## Computed maximum gap near the Fermi level and maximum atomic spin moment for point defects in crystals that contain silicon

Below are 7 point defects in crystals that contain silicon with their maximum gap near the Fermi level and maximum atomic spin moment. We computed them with PBE+rVV10L, using VASP 6.6.1. All crystal structures had been relaxed with PBEsol before these calculations.

| crystal | crystal structure | defect | max. gap near the Fermi level (eV) | max. spin moment of an atom (μB) |
|---|---|---|---|---|
| HfSi3O8 | C2 | N-doped, cell of 24 atoms | 3.364 | 0.52 |
| Mg2HfSiO6 | R3 | Mg-on-Si antisite, cell of 40 atoms | 4.926 | 0.15 |
| TiSi2Ge3N8 | Pm | C-doped, cell of 42 atoms | 0.957 | 0.31 |
| ZrHfSi2O8 | I-4m2 | Si vacancy (site 1 of 2), cell of 35 atoms | 3.801 | 0.71 |
| SiGeN2O | P2_1 | 12.5% S | 1.591 | 0.28 |
| Ca3SiO5 | R3m | Ca vacancy (site 1 of 3), cell of 26 atoms | 3.410 | 0.44 |
| ZrSi3O8 | P3 | Si vacancy (site 3 of 3), cell of 35 atoms | 3.209 | 0.49 |

The Mg-on-Si antisite in Mg2HfSiO6 has the largest maximum gap near the Fermi level, at 4.926 eV. C-doped TiSi2Ge3N8 has the smallest maximum gap near the Fermi level, at 0.957 eV. Sorted by maximum gap near the Fermi level, the crystals show no clear pattern in maximum atomic spin moment. Of the crystals, 3 contain hafnium. Their mean maximum gap near the Fermi level is 4.030 eV, against 2.292 eV for the others.